**Band gap, formation energy and effective hole mass of crystals of space group Cm**

The table below collects the band gap, formation energy and effective hole mass for 6 crystals of space group Cm, computed with LDA in GPAW. The mean atomic mass column isn't a calculated result, since it simply follows from the formula.

| crystal | mean atomic mass (u) | band gap (eV) | formation energy (eV/atom) | hole mass (mₑ) |
|---|---|---|---|---|
| GaAlSb2 | 85.1 | 0.31 | -0.14 | 0.1 |
| B4P3N | 18.8 | 0.37 | -0.36 | 0.4 |
| Si7Ge3 | 41.4 | 0.43 | 0.01 | 0.2 |
| Ba2Mg4Bi3As | 107.4 | 0.55 | -0.73 | 0.1 |
| B4PN3 | 14.5 | 0.97 | -0.79 | 0.3 |
| Al3Ga4As7 | 63.2 | 1.06 | -0.38 | 0.1 |

Nothing in the table has a band gap above that of Al3Ga4As7, 1.06 eV, or below that of GaAlSb2, 0.31 eV. There's a trend here: go to a higher formation energy and the band gap tends to be smaller. One exception is Si7Ge3 against GaAlSb2: Si7Ge3 has the higher formation energy (0.01 eV/atom against -0.14 eV/atom), yet its band gap is larger, 0.43 eV against 0.31 eV.